For 13 point defects in crystals that contain arsenic, the maximum shift of a host atom and outward shift of the neighbours were calculated with PBEsol, using VASP 6.6.1, and are collected in the following table.

| crystal | crystal structure | defect | max. shift of a host atom (Å) | mean outward shift of neighbours (Å) |
|---|---|---|---|---|
| Al2AsP | R3m | Al-on-P antisite, +1% biaxial strain in the (0001) plane, cell of 64 atoms | 0.20 | 0.145 |
| AlIn4AsP4 | R3m | Al-on-P antisite (site 1 of 4), cell of 30 atoms | 0.15 | 0.105 |
| Al2SbAs | P3m1 | Al-on-As antisite (site 2 of 3), cell of 48 atoms | 0.07 | 0.054 |
| AlIn2Sb2As | P3m1 | In-on-Sb antisite (next to 3 Al and 1 In), cell of 24 atoms | 0.10 | 0.005 |
| Ga2InAs3 | Pm | Ga-on-As antisite (site 3 of 6), cell of 24 atoms | 0.08 | -0.007 |
| Al3AsP2 | P3m1 | P-on-Al antisite (next to 4 P), cell of 24 atoms | 0.10 | -0.021 |
| Cu4SbAs | P4mm | Cu vacancy (next to 2 As, 8 Cu and 2 Sb), cell of 23 atoms | 0.63 | -0.079 |
| AlGaIn4As2P4 | C222 | Ga-on-In antisite (site 1 of 2), cell of 24 atoms | 0.14 | -0.130 |
| Al4Ga4AsP7 | P3m1 | Al vacancy (site 2 of 4), cell of 47 atoms | 0.20 | -0.180 |
| In4AsP3 | I-42m | P vacancy (site 2 of 2), cell of 31 atoms | 0.24 | -0.226 |
| Ga5As2P3 | R3m | Ga vacancy (site 1 of 5), cell of 29 atoms | 0.32 | -0.314 |
| AlGa3Sb3As | R3m | Ga vacancy (site 2 of 3), −1.5% biaxial strain in the (0001) plane, cell of 31 atoms | 0.38 | -0.377 |
| Ga5Sb2As3 | R3m | As vacancy (site 3 of 3), cell of 29 atoms | 2.24 | -0.607 |

- The outward shift of the neighbours ranges from -0.607 Å for the As vacancy in Ga5Sb2As3 to 0.145 Å for the Al-on-P antisite in Al2AsP.
- A tendency can be seen for the maximum shift of a host atom to be smaller where the outward shift of the neighbours is larger.
- An exception is seen with the Al-on-P antisite in Al2AsP and the Ga-on-As antisite in Ga2InAs3: the Al-on-P antisite in Al2AsP has the larger outward shift of the neighbours (0.145 Å against -0.007 Å), yet its maximum shift of a host atom (0.20 Å) is larger than that of the Ga-on-As antisite in Ga2InAs3 (0.08 Å).
- Averaged over the 6 crystals that contain gallium, the outward shift of the neighbours comes to -0.269 Å. The other crystals give a mean of -0.002 Å.